## Table of minimum direct gap and effective hole mass for crystals that contain tin

Values of minimum direct gap and effective hole mass for 11 crystals that contain tin are given below. They were computed with GPAW 26.7.0 with local orbitals using LDA. Structure relaxation was carried out with rev-vdW-DF2 prior to the calculations reported here. The mean atomic mass listed for each crystal follows directly from its formula.

| crystal | mean atomic mass (u) | minimum direct gap (eV) | hole mass (mₑ) |
|---|---|---|---|
| Sn4TeSe3 (Pm) | 104.9 | 0.67 | 0.313 |
| PtSn4S10 (P-3m1) | 66.0 | 1.31 | 1.865 |
| GeSnSe2 (Pmn2_1) | 87.3 | 0.77 | 0.223 |
| GeSnS2 (Pmn2_1) | 63.9 | 1.10 | 0.311 |
| Sn4Te2SeS (Pm) | 105.1 | 0.66 | 0.183 |
| Ge3SnSe4 (Pm) | 81.6 | 0.75 | 0.357 |
| SnI2 (Pnma) | 124.2 | 1.83 | 0.922 |
| SnCl2 (Pnma) | 63.2 | 3.15 | 1.466 |
| ZrSn2SeS5 (P3m1) | 63.1 | 1.04 | 0.668 |
| Ge2Sn2TeSeS2 (Pm) | 81.7 | 0.54 | 0.400 |
| HfSn2SeS5 (P3m1) | 72.8 | 1.10 | 0.591 |

The largest value of minimum direct gap belongs to SnCl2 (3.15 eV), the smallest to Ge2Sn2TeSeS2 (0.54 eV). A larger effective hole mass mostly goes with a larger minimum direct gap. One exception: effective hole mass is 0.400 mₑ for Ge2Sn2TeSeS2 and 0.223 mₑ for GeSnSe2, while minimum direct gap is 0.54 eV for Ge2Sn2TeSeS2 and 0.77 eV for GeSnSe2, so the minimum direct gap of Ge2Sn2TeSeS2 is smaller despite its larger effective hole mass. The data say nothing about whether the crystals can be prepared. Some of them are purely hypothetical.